On the density and mean nearest-neighbour distance of crystals of space group P-43m that contain phosphorus

For 10 crystals of space group P-43m that contain phosphorus, the density and mean nearest-neighbour distance were calculated with PET-MAD-S 1.6 using UPET, and the results are gathered in the following table. Unlike the other columns, the mean atomic mass is not calculated but simply follows from the formula of each crystal.

```
crystal,mean atomic mass (u),density (g/cm³),mean nearest-neighbour distance (Å)
LiPF4,19,2.380,1.84
Al4P3N,27,2.556,2.13
Al4SbP3,40,2.964,2.43
BaNaGa3P4,55,3.499,2.56
BaNaIn3P4,70,3.996,2.66
B4SbP3,32,4.091,2.02
Zn3As2P4,52,4.360,2.43
Ga4SbP3,62,4.608,2.42
In3BP4,60,4.650,2.24
In4SbP3,84,5.026,2.61
```

As a rough tendency, rather than a strict rule, the mean atomic mass is higher for those crystals whose mean nearest-neighbour distance is larger. Al4SbP3 runs against this tendency: its mean nearest-neighbour distance of 2.43 Å is larger than that of In3BP4 (2.24 Å), yet its mean atomic mass, 40 u, is lower than the 60 u found for In3BP4. Of all the crystals listed, BaNaIn3P4 shows the largest mean nearest-neighbour distance (2.66 Å), while the smallest mean nearest-neighbour distance belongs to LiPF4 (1.84 Å). Along B4SbP3 2.02 Å, Al4SbP3 2.43 Å, Ga4SbP3 2.42 Å, In4SbP3 2.61 Å, where the changing element moves down its group, the mean nearest-neighbour distance goes up at some steps and down at others.